Each row gives one of 11 point defects in crystals that contain platinum. The columns hold the maximum shift of a host atom, outward shift of the neighbours and density of states near the Fermi level, as calculated with PBEsol in GPAW.

| crystal | crystal structure | defect | max. shift of a host atom (Å) | mean outward shift of neighbours (Å) | DOS within 0.4 eV of the Fermi level (states/eV per atom) |
|---|---|---|---|---|---|
| GaInPt | half-Heusler | Pt-on-In antisite, cell of 24 atoms | 0.054 | -0.04 | 0.35 |
| Al6CuPt | P4/mmm | Cu-on-Al antisite (site 1 of 3), cell of 32 atoms | 0.074 | -0.04 | 0.37 |
| YPt3 | Cu3Au type | Y vacancy, cell of 31 atoms | 0.087 | -0.09 | 0.73 |
| SrPtGe3 | I4mm | Sr vacancy, cell of 24 atoms | 0.088 | -0.03 | 0.36 |
| Al4CuPt | I422 | Cu vacancy, cell of 23 atoms | 0.091 | -0.03 | 0.40 |
| Al2Pt | antifluorite | Al-on-Pt antisite, cell of 48 atoms | 0.096 | 0.10 | 0.37 |
| CuPtSn2 | P-6m2 | Cu vacancy, cell of 31 atoms | 0.103 | -0.07 | 0.39 |
| Al6Cu3Pt | P3m1 | Al-on-Cu antisite (site 2 of 3), cell of 30 atoms | 0.155 | 0.05 | 0.27 |
| PtBi2 | I4/mmm | Pt vacancy, cell of 26 atoms | 0.187 | 0.03 | 0.41 |
| PtGe2 | Pnnm | Pt-on-Ge antisite, cell of 24 atoms | 0.273 | 0.10 | 0.41 |
| NaPt3B | P6/mmm | Na vacancy (14-fold site), cell of 29 atoms | 0.408 | -0.05 | 0.30 |

Knowing the outward shift of the neighbours of a crystal in this table says little about its density of states near the Fermi level.